Below are the change in volume per atom, density of states near the Fermi level and distance to the site's neighbours of 11 point defects in crystals that contain tin. Each value comes from an r2SCAN calculation carried out in VASP 6.6.1.

| crystal | crystal structure | defect | change in volume (%) | DOS within 0.4 eV of the Fermi level (states/eV per atom) | mean distance to neighbours (Å) |
|---|---|---|---|---|---|
| PtSn2 | fluorite | Au-doped, cell of 24 atoms | 1.4 | 0.35 | 2.8730 |
| CaSnPb2 | P4/mmm | 25% Sr | 1.3 | 0.40 | 3.5023 |
| ScSn3 | P6_3/mmc | 16.7% Lu | 0.7 | 0.54 | 3.3006 |
| RuSn2 | I4/mcm | Pd-doped, cell of 24 atoms | 0.6 | 0.54 | 2.8542 |
| Si4GeSn3 | P3m1 | 16.7% In | 0.0 | 0.14 | 2.6068 |
| NbSnS2 | P6_3/mmc | In-doped, cell of 32 atoms | -0.1 | 0.37 | 2.8238 |
| Au5Sn | R32 | Zr-doped, cell of 24 atoms | -0.3 | 0.32 | 2.9203 |
| AgSnSe2 | R-3m | 25% Ti | -1.8 | 0.28 | 2.6576 |
| Zr3Sn | Pm-3n | 25% Ge | -2.0 | 1.14 | 3.0499 |
| Si3Sn | C2/m | 25% Ga | -3.4 | 0.09 | 2.4796 |
| Ge3Sn | P3m1 | 25% P | -3.5 | 0.21 | 2.4493 |

The distance to the site's neighbours and the density of states near the Fermi level largely go together: a larger distance to the site's neighbours usually comes with a higher density of states near the Fermi level. One exception is CaSnPb2 with 25% Sr, which has a larger distance to the site's neighbours than Zr3Sn with 25% Ge (3.5023 Å against 3.0499 Å) but a lower density of states near the Fermi level (0.40 states/eV per atom against 1.14 states/eV per atom). The distance to the site's neighbours ranges from 2.4493 Å for Ge3Sn with 25% P up to 3.5023 Å for CaSnPb2 with 25% Sr.